**Density of states near the Fermi level and work function, calculated for films that contain germanium**

This brief covers 8 films that contain germanium. Their density of states near the Fermi level and work function were calculated with optB86b-vdW, run in VASP 6.6.1. Structures come from an earlier relaxation with PBE.

| crystal | crystal structure | film | DOS within 0.2 eV of the Fermi level (states/eV per atom) | work function (eV) |
|---|---|---|---|---|
| CaCo2Ge2(101) | I4/mmm | 11.1 Å | 0.697 | 4.505 |
| WSiGe(110) | I4mm | 11.6 Å | 0.638 | 4.548 |
| CoGe(100) | C2/m | 5.8 Å | 0.885 | 4.612 |
| NiRuSiGe(001) | P2_1/m | 19.4 Å | 0.389 | 4.664 |
| Ni2SiGe(010) | P2_1/m | 3.4 Å | 0.630 | 4.670 |
| TaNbWGe6(001) | – | 14 Å, W at the surface | 0.532 | 4.796 |
| WGe2(100) | I4/mmm | 5.0 Å | 0.512 | 4.854 |
| CoPtSiGe(100) | P2_1 | 4.8 Å | 0.871 | 4.968 |

The data show no evident relation between the density of states near the Fermi level and the work function.